We calculate the lattice parameter b, lattice parameter c, volume per atom and band gap of 10 crystals of space group P2_1 that contain oxygen with LDA, using VASP, and collect the results in the table below.

| crystal | b (Å) | c (Å) | volume per atom (Å³) | band gap (eV) |
|---|---|---|---|---|
| ZrTiO4 | 5.03 | 5.06 | 10.284 | 2.557 |
| ZrGeO4 | 4.81 | 5.25 | 10.349 | 3.381 |
| ZrNbO4 | 5.08 | 5.24 | 10.929 | 0.000 |
| ZrHfO4 | 5.16 | 5.22 | 11.210 | 3.681 |
| SiGeN2O | 4.96 | 5.36 | 12.695 | 3.970 |
| SiGeO4 | 4.92 | 6.89 | 13.816 | 4.157 |
| TiSiN2O | 4.99 | 5.63 | 13.846 | 2.480 |
| Hf2TeSO2 | 5.75 | 5.80 | 15.983 | 1.683 |
| ZrHfTeSO2 | 5.77 | 5.85 | 16.171 | 1.594 |
| Zr2TeSO2 | 5.79 | 5.84 | 16.378 | 1.400 |

The volume per atom mostly increases along with the lattice parameter c: a larger lattice parameter c usually comes with a larger volume per atom. Compared with ZrHfO4, ZrGeO4 has a larger lattice parameter c (5.25 Å against 5.22 Å) but a smaller volume per atom (10.349 Å³ against 11.210 Å³), contrary to the trend. The mean volume per atom is 16.177 Å³ among the 3 crystals that contain sulfur and 11.876 Å³ among the others. Compared with measurement, LDA usually gives slightly smaller volumes and therefore slightly higher densities.